# Crystals that contain tin: mean nearest-neighbour distances

This table covers mean nearest-neighbour distances for 12 crystals that contain tin. The numbers come from calculations. They were run in the unnamed plane-wave code with HISS. One column is not computed: the mean atomic mass. It is taken from the formula.

| crystal | structure | mean atomic mass (u) | mean nearest-neighbour distance (Å) |
|---|---|---|---|
| SiGeSn2O8 | I-4m2 | 38.8 | 1.736 |
| SnO2 | rutile | 50.2 | 2.041 |
| Co2NiCuSn4 | C2/m | 89.4 | 2.539 |
| In2Ni2SnSb | P-4m2 | 97.9 | 2.652 |
| CoSn2 | I4/mcm | 98.8 | 2.675 |
| Sn2Pb3S5 | R-3m | 101.9 | 2.939 |
| La2SnPbO2 | P4mm | 106.0 | 2.632 |
| MnRu5Sn6 | C2/m | 106.0 | 2.677 |
| FeRu5Sn6 | C2/m | 106.1 | 2.659 |
| CdAg2SnTe3S | Cc | 107.7 | 2.603 |
| CoAuSn4 | P4/mmm | 121.8 | 2.705 |
| In2Au2SnSb | P-4m2 | 144.0 | 2.872 |

Sn2Pb3S5 has the largest mean nearest-neighbour distance in the table, at 2.939 Å. SiGeSn2O8 has the smallest, at 1.736 Å. There is a trend here. Where the mean nearest-neighbour distance is larger, the mean atomic mass is mostly higher as well. CoSn2 and CdAg2SnTe3S break this trend. CoSn2 has the larger mean nearest-neighbour distance of the two, 2.675 Å against 2.603 Å. Yet its mean atomic mass is lower: 98.8 u against 107.7 u.

These calculations do not show whether every crystal here can be made. Some exist only on paper.